Calculations with PET-OMat-S+D3(BJ) in UPET 0.3.1 gave Poisson's ratio, volume per atom, shear modulus and longitudinal speed of sound for 15 crystals of four elements, as tabulated below.

<table>
<tr><th>crystal</th><th>structure</th><th>Poisson's ratio</th><th>volume per atom (Å³)</th><th>shear modulus (GPa)</th><th>longitudinal speed of sound (km/s)</th></tr>
<tr><td>Cd3Hg3Te4S2</td><td>Pm</td><td>0.3661</td><td>31.7</td><td>12.6</td><td>3.01</td></tr>
<tr><td>ZnIn4CdSe8</td><td>C2</td><td>0.2864</td><td>27.6</td><td>16.7</td><td>3.20</td></tr>
<tr><td>GaInBP3</td><td>P3m1</td><td>0.3523</td><td>18.8</td><td>29.0</td><td>5.47</td></tr>
<tr><td>AlGa2In3As6</td><td>P1</td><td>0.2892</td><td>25.6</td><td>29.8</td><td>4.40</td></tr>
<tr><td>RbKMn2F6</td><td>Fm-3m</td><td>0.2928</td><td>15.5</td><td>30.0</td><td>5.23</td></tr>
<tr><td>AlGa4In2As7</td><td>Imm2</td><td>0.2756</td><td>24.4</td><td>33.2</td><td>4.56</td></tr>
<tr><td>Al3B2SbAs4</td><td>Cm</td><td>0.3071</td><td>20.0</td><td>35.2</td><td>5.40</td></tr>
<tr><td>AlGa2In3P6</td><td>P3m1</td><td>0.2813</td><td>22.8</td><td>36.8</td><td>5.35</td></tr>
<tr><td>InBSbP</td><td>P3m1</td><td>0.2571</td><td>21.6</td><td>41.4</td><td>4.86</td></tr>
<tr><td>AlGa2P2N</td><td>Cm</td><td>0.2503</td><td>16.8</td><td>59.9</td><td>6.71</td></tr>
<tr><td>Mg2SiSnN4</td><td>Pc</td><td>0.2931</td><td>12.2</td><td>68.1</td><td>7.38</td></tr>
<tr><td>ZrTiCo2Bi2</td><td>P-4m2</td><td>0.2790</td><td>18.6</td><td>68.4</td><td>4.71</td></tr>
<tr><td>LuY2Ni3Sb3</td><td>P3m1</td><td>0.2298</td><td>20.2</td><td>70.1</td><td>4.95</td></tr>
<tr><td>Al3GaIn2N6</td><td>Cm</td><td>0.2724</td><td>12.2</td><td>89.4</td><td>7.37</td></tr>
<tr><td>Sc2AlIn2N5</td><td>Cm</td><td>0.2485</td><td>11.2</td><td>118.8</td><td>7.59</td></tr>
</table>

Crystals with a larger volume per atom mostly have a lower longitudinal speed of sound. Compare AlGa2In3P6 and ZrTiCo2Bi2: AlGa2In3P6 has the larger volume per atom (22.8 Å³, 18.6 Å³), yet its longitudinal speed of sound of 5.35 km/s is higher than that of ZrTiCo2Bi2, 4.71 km/s. Volume per atom is largest for Cd3Hg3Te4S2 (31.7 Å³) and smallest for Sc2AlIn2N5 (11.2 Å³). The 4 crystals that contain nitrogen have a mean volume per atom of 13.1 Å³. The others average 22.4 Å³.